## Computed band gap, effective hole mass and volume per atom for a set of crystals that contain zinc

The band gap, effective hole mass and volume per atom in this table belong to 10 crystals that contain zinc and result from calculations with LDA in CP2K 2026.2.

```
crystal              band gap (eV)  hole mass (mₑ)  volume per atom (Å³)
Zn2AlAgSO3 (Cm)              0.433           2.335                  13.3
ScZnGaO4 (R3m)               2.405           2.304                  11.0
ZnSn5O6 (P4mm)               0.354           1.250                  16.6
MgZnCdS3 (C222_1)            1.843           0.425                  21.7
Zn4TeSeS2 (Cm)               0.849           0.293                  21.5
MgZn3Te2Se2 (P3m1)           0.332           0.242                  25.7
Zn3Al3SbAs2Se3 (Cm)          0.942           0.237                  23.0
ZnCdTe2 (P3m1)               0.768           0.183                  30.4
Zn2CdHgSeS3 (Pm)             0.359           0.154                  22.2
ZnHgS2 (P6_3mc)              0.321           0.136                  21.5
```

The volume per atom ranges from 11.0 Å³ for ScZnGaO4 up to 30.4 Å³ for ZnCdTe2. Sort the table by effective hole mass, and the volume per atom mostly decreases along it. The tendency breaks for MgZn3Te2Se2 and ZnHgS2. With 0.242 mₑ against 0.136 mₑ, the effective hole mass of MgZn3Te2Se2 is larger, yet its volume per atom (25.7 Å³) is larger than that of ZnHgS2 (21.5 Å³).